### The volume per atom and minimum optical phonon frequency of crystals of space group Amm2

My calculations with PET-OMat-S in UPET gave the volume per atom and minimum optical phonon frequency of the 11 crystals of space group Amm2 shown in the table.

```
crystal,volume per atom (Å³),min. optical phonon at Γ (cm⁻¹)
Co2CuAg3Sn2,16.518,56.02
TaNb2CN2,11.246,177.79
Hf3NbO8,11.154,83.04
Zr3Ta3In4,21.344,50.24
Hf2NiCu,16.644,94.27
Cr3Pt2Re3,14.079,102.70
Hf2Co4Si3Ge,13.645,84.64
Ta2SiS,16.727,-70.33
Al2Co3Cu3,11.764,104.32
Co5IrWMo,12.144,112.09
Mn3Pt2Re3,13.609,99.16
```

As far as I can see, the volume per atom tends to be smaller where the minimum optical phonon frequency is higher, with some exceptions. For Cr3Pt2Re3 and Hf3NbO8, the relation is reversed. The minimum optical phonon frequency of Cr3Pt2Re3 is higher (102.70 cm⁻¹ against 83.04 cm⁻¹), but its volume per atom is larger (14.079 Å³ against 11.154 Å³). At the top of the range for volume per atom is Zr3Ta3In4 with 21.344 Å³, and at the bottom is Hf3NbO8 with 11.154 Å³. Where the table gives a negative phonon frequency, the frequency is really imaginary. I take this to mean that the structure is not stable in this form.